**Formation energy, maximum zone-centre phonon frequency without LO shift and minimum optical phonon frequency in a set of crystals that contain indium**

Calculations with PBE in GPAW 26.7.0 provide the formation energy, maximum zone-centre phonon frequency without LO shift and minimum optical phonon frequency of 9 crystals that contain indium, which are given in the table below.

<table>
<tr><th>crystal</th><th>formation energy (eV/atom)</th><th>max. phonon at Γ, no LO shift (cm⁻¹)</th><th>min. optical phonon at Γ (cm⁻¹)</th></tr>
<tr><td>ScInSe3 (P6_3/mmc)</td><td>-0.97</td><td>295.9</td><td>30.96</td></tr>
<tr><td>In4SeS5 (C2)</td><td>-0.52</td><td>309.3</td><td>54.08</td></tr>
<tr><td>AlInP2 (R3m)</td><td>-0.42</td><td>409.7</td><td>78.80</td></tr>
<tr><td>InAgPCl (P3m1)</td><td>-0.38</td><td>319.4</td><td>24.96</td></tr>
<tr><td>GaInAsP (P3m1)</td><td>-0.29</td><td>328.9</td><td>53.47</td></tr>
<tr><td>GaInAs2 (R3m)</td><td>-0.27</td><td>239.8</td><td>48.88</td></tr>
<tr><td>In3SbAs2 (P3m1)</td><td>-0.19</td><td>201.4</td><td>33.24</td></tr>
<tr><td>In2SbP (P-4m2)</td><td>-0.14</td><td>263.9</td><td>49.29</td></tr>
<tr><td>GaIn2Sb3 (I-4m2)</td><td>-0.13</td><td>192.6</td><td>39.21</td></tr>
</table>

As the formation energy increases, the maximum zone-centre phonon frequency without LO shift mostly decreases. Not every pair follows this pattern. For GaInAsP the formation energy is -0.29 eV/atom and for ScInSe3 it is -0.97 eV/atom, so GaInAsP has the higher formation energy, yet the maximum zone-centre phonon frequency without LO shift of GaInAsP, 328.9 cm⁻¹, is higher than the 295.9 cm⁻¹ of ScInSe3. Separating the 3 crystals that contain antimony from the others gives mean maximum zone-centre phonon frequencies without LO shift of 219.3 cm⁻¹ and 317.2 cm⁻¹, respectively.